# Mean nearest-neighbour distance, formation energy and density for crystals that contain vanadium

The mean nearest-neighbour distance, formation energy and density given here for 11 crystals that contain vanadium come from PBEsol calculations in VASP 6.6.1. Mean atomic mass is derived from composition and is not a calculated result.

| crystal | structure | mean atomic mass (u) | mean nearest-neighbour distance (Å) | formation energy (eV/atom) | density (g/cm³) |
|---|---|---|---|---|---|
| TaV4Mo | F-43m | 80.1 | 2.6148 | -0.09 | 9.3 |
| V2Sn | I4/mmm | 73.5 | 2.6194 | -0.13 | 7.9 |
| V3Sb7 | Im-3m | 100.5 | 2.7642 | -0.04 | 7.9 |
| VW2MoSi8 | Cmmm | 61.6 | 2.5759 | -0.51 | 7.8 |
| Nb3V3CN5 | Cm | 42.8 | 2.0870 | -1.14 | 7.5 |
| NbVC | P4/nmm | 52.0 | 2.0461 | -0.52 | 7.2 |
| TaVSi4 | C2/m | 57.4 | 2.5729 | -0.49 | 7.0 |
| V2PC | P6_3/mmc | 36.2 | 2.1375 | -0.80 | 5.6 |
| V3AlC2 | P6_3/mmc | 34.0 | 2.1207 | -0.60 | 5.3 |
| LiVBr4 | I4_1md | 62.9 | 2.4999 | -1.17 | 4.4 |
| Na4VO4 | I-4 | 23.0 | 1.9773 | -1.88 | 2.2 |

The density mostly follows the formation energy, being higher in crystals whose formation energy is higher. Against this, TaVSi4 has a higher formation energy than Nb3V3CN5 (-0.49 eV/atom against -1.14 eV/atom) but a lower density (7.0 g/cm³ against 7.5 g/cm³). The formation energy ranges from -1.88 eV/atom for Na4VO4 to -0.04 eV/atom for V3Sb7.